Listed are 10 crystals that contain tin together with their net spin moments per atom. The numbers come from calculations with LDA, run in GPAW. The geometries used here come from an earlier relaxation with PBEsol, not with the method that produced the tabulated values. The mean atomic mass column is derived from the formula and is not a computed property.

```
crystal	mean atomic mass (u)	net moment per atom (μB)
BaFe2SnO6 (R3)	46.37	0.0
FeCu2SnS4 (Fmm2)	53.74	0.0
AlCuSn2O6 (Pmm2)	42.39	0.0
VNi2Sn (Heusler)	71.76	0.1
CuSnO3 (R-3)	46.05	0.2
TiCu2SnO6 (R3)	38.97	0.2
Co5CuSn2 (Pmm2)	74.45	0.6
FeOs2Sn (Heusler)	138.75	0.9
MnNi2Sn (Heusler)	72.76	1.0
Fe6CuSn4 (R-3m)	79.41	1.1
```

VNi2Sn and MnNi2Sn are almost equal in mean atomic mass, at 71.76 u and 72.76 u. In net spin moment per atom they are clearly apart, at 0.1 μB and 1.0 μB. By and large, the mean atomic mass and the net spin moment per atom rise together here: where the mean atomic mass is higher, the net spin moment per atom is usually larger too.

Compare FeCu2SnS4 with TiCu2SnO6. The mean atomic mass is 53.74 u for FeCu2SnS4 and 38.97 u for TiCu2SnO6, so FeCu2SnS4 has the higher mean atomic mass. Even so, its net spin moment per atom is smaller: 0.0 μB against 0.2 μB. Averaged over the 4 crystals that contain oxygen, the net spin moment per atom is 0.1 μB, compared with 0.6 μB for the rest.